### Calculated ionisation energy and surface energy of films that contain gallium

Listed below are the ionisation energy and surface energy of 14 films that contain gallium. The numbers come from calculations with PBE as the method and Quantum ESPRESSO 7.5 as the code.

```
crystal,crystal structure,film,ionisation energy (eV),surface energy (J/m²)
AlGaO3(10-11),R-3,4.1 Å,6.144,1.091
GaN(110),zinc blende,8.0 Å,5.723,1.706
GaInP2(100),Pmn2_1,8.1 Å,5.454,0.517
GaTlTeSe(100),P4/mbm,12.7 Å,5.430,0.119
AlGaInN3(11-20),P3m1,9.9 Å,5.309,1.381
GaInN2(11-20),R3m,10.2 Å,5.289,1.225
AlGaTlP3(010),Imm2,4.0 Å,5.289,0.505
Ga2In2AsP3(11-20),R3m,8.2 Å,5.205,0.502
GaAlAs2(11-20),R3m,6.1 Å,5.183,0.677
Al2Ga3As5(11-20),R3m,6.1 Å,5.146,0.659
Al3GaSb2P2(11-20),R3m,6.2 Å,5.082,0.571
Al4GaSb5(11-20),R3m,4.4 Å,5.062,0.428
Ga2In3As4P(100),Imm2,6.3 Å,4.911,0.532
AlGa4P5(100),I-4,13.1 Å,4.683,1.124
```

Of all crystals in the table, AlGaO3(10-11) has the highest ionisation energy, at 6.144 eV, and AlGa4P5(100) the lowest, at 4.683 eV. Between the ionisation energy and the surface energy, no consistent trend can be seen here.